## The density, formation energy, minimum direct gap and lattice thermal conductivity at 300 K of crystals of space group P-3m1 from calculation

The table below collects the density, formation energy, minimum direct gap and lattice thermal conductivity at 300 K of 8 crystals of space group P-3m1, all of which were calculated at the r2SCAN level with VASP.

```
crystal    density (g/cm³)  formation energy (eV/atom)  minimum direct gap (eV)  lattice thermal conductivity at 300 K (W/(m K))
GaInAg2O4             7.20                       -1.31                      1.7                                            14.06
NaIrS2                6.46                       -0.87                      1.6                                            16.59
MgZn2O3               5.85                       -2.05                      2.6                                             9.00
Sr2CaTe3              4.60                       -2.00                      2.9                                             5.72
Sr2CaO3               4.52                       -3.07                      4.0                                             8.16
Sr2CaSe3              4.27                       -2.35                      3.3                                             8.19
Mg2ZnS3               3.40                       -1.34                      2.7                                             2.22
Sr2CaS3               3.30                       -2.45                      3.4                                             7.57
```

The data suggest that the density is generally higher in crystals whose lattice thermal conductivity at 300 K is higher. One pair that goes against it is Sr2CaSe3 and Sr2CaTe3. Although Sr2CaSe3 has the higher lattice thermal conductivity at 300 K, 8.19 W/(m K) compared with 5.72 W/(m K), its density of 4.27 g/cm³ is lower than the 4.60 g/cm³ of Sr2CaTe3.